Table of density of states near the Fermi level and change in volume per atom, point defects in crystals that contain tin

Calculated values of density of states near the Fermi level and change in volume per atom for 11 point defects in crystals that contain tin follow. Method: r2SCAN+D3(BJ). Program: unnamed code.

| crystal | crystal structure | defect | DOS within 0.4 eV of the Fermi level (states/eV per atom) | change in volume (%) |
|---|---|---|---|---|
| CdSn5O6 | Pmm2 | S-doped, cell of 24 atoms | 0.090 | 5.275 |
| Sn2TeSeS2 | Cm | Br-doped, cell of 24 atoms | 0.222 | 2.834 |
| SnO | P4/nmm | P-doped, cell of 32 atoms | 0.097 | 2.360 |
| ZrSnSe2S2 | P2/m | Bi-doped, cell of 24 atoms | 0.172 | 0.803 |
| Hf2TaSnS8 | P3m1 | Sb-doped, cell of 48 atoms | 0.202 | 0.601 |
| CdSnTe3 | R3m | 25% Sb | 0.511 | 0.109 |
| HfNbSnS6 | P3m1 | Zr-doped, cell of 36 atoms | 0.243 | 0.068 |
| CdAg5Sn2 | Pmm2 | Mg-doped, cell of 32 atoms | 0.245 | −0.534 |
| WMo2SnTe8 | Pm | Sb-doped, cell of 24 atoms | 0.441 | −1.425 |
| ZrSnTe4 | P-3m1 | Al-doped, cell of 24 atoms | 0.336 | −1.875 |
| TiPt2SnSe8 | P3m1 | Ga-doped, cell of 48 atoms | 0.258 | −2.478 |

CdSnTe3 with 25% Sb has the highest density of states near the Fermi level in the table (0.511 states/eV per atom), and S-doped CdSn5O6 has the lowest density of states near the Fermi level (0.090 states/eV per atom). A larger change in volume per atom mostly goes with a lower density of states near the Fermi level in this table. One case against the trend: for CdSnTe3 with 25% Sb the change in volume per atom is 0.109 % and the density of states near the Fermi level is 0.511 states/eV per atom, for Ga-doped TiPt2SnSe8 the change in volume per atom is −2.478 % and the density of states near the Fermi level is 0.258 states/eV per atom. The larger change in volume per atom here comes with the higher density of states near the Fermi level. Mean density of states near the Fermi level: 0.378 states/eV per atom for the 4 crystals that contain tellurium, 0.187 states/eV per atom for the rest.